### Point defects in crystals that contain oxygen: density of states near the Fermi level and maximum atomic spin moment

The table lists the density of states near the Fermi level and maximum atomic spin moment of 6 point defects in crystals that contain oxygen, as calculated with r2SCAN in the unnamed plane-wave code. Prior to these calculations, all structures were relaxed using LDA.

| crystal | crystal structure | defect | DOS within 0.4 eV of the Fermi level (states/eV per atom) | max. spin moment of an atom (μB) |
|---|---|---|---|---|
| BaSrNb2O6 | Fm-3m | Fe-doped, cell of 30 atoms | 0.22 | 3.593 |
| Nb2VWO8 | P2/m | Se-doped, cell of 24 atoms | 0.36 | 1.308 |
| CoO | R-3m | Ga-doped, cell of 28 atoms | 0.55 | 2.443 |
| CrPdO2 | C2/m | O vacancy, cell of 31 atoms | 0.18 | 2.257 |
| TiVO4 | Cmmm | O interstitial, cell of 25 atoms | 0.11 | 0.630 |
| Zn3CuO4 | C2/m | 8.33% Fe | 0.14 | 3.742 |

For these crystals, the density of states near the Fermi level cannot be judged from the maximum atomic spin moment, as no clear trend is seen.